The table lists volume per atom and density for 10 crystals that contain selenium, calculated with optPBE-vdW in VASP.

| crystal | structure | volume per atom (Å³) | density (g/cm³) |
|---|---|---|---|
| MgCdSe2 | R3m | 28.53 | 4.3 |
| SnSe2 | CdI2 type | 27.82 | 5.5 |
| ZnCd5Se6 | C2 | 25.90 | 5.9 |
| InCuSe2 | P-4m2 | 25.89 | 5.4 |
| Sn2SeS3 | R-3m | 25.34 | 4.5 |
| Zr3SeS5 | R3 | 24.15 | 3.9 |
| PdSe2 | P2_1/c | 23.41 | 6.3 |
| TiSe2 | CdI2 type | 22.90 | 5.0 |
| MoSe2 | R3m | 21.66 | 6.5 |
| ZnAlSeN | R3m | 16.17 | 4.8 |

No clear link between the density and the volume per atom is visible here. Density is the mean atomic mass divided by the volume per atom. With mass in u and volume in Å³, multiplying by 1.6605 gives g/cm³.